A survey of minimum optical phonon frequency and density in elemental crystals

What follows is a table of 7 elemental crystals, each given with its minimum optical phonon frequency and density. None of these figures was measured: they come from calculations with SCAN, carried out in VASP.

| crystal | structure | min. optical phonon at Γ (cm⁻¹) | density (g/cm³) |
|---|---|---|---|
| Ti | hcp | −55.86 | 4.65 |
| Ag | hcp | 69.61 | 10.49 |
| Te | P3_121 | 77.85 | 6.29 |
| Se | P3_121 | 98.68 | 4.64 |
| Mg | hcp | 129.36 | 1.80 |
| Al | hcp | 134.11 | 2.74 |
| Rh | hcp | 146.10 | 12.63 |

In this table, the minimum optical phonon frequency and the density show no clear relation to each other. Among these crystals, Rh has the highest density, at 12.63 g/cm³, and Mg the lowest, at 1.80 g/cm³. Where the table lists a negative phonon frequency, the value is in fact imaginary. The structure in this form is therefore not stable.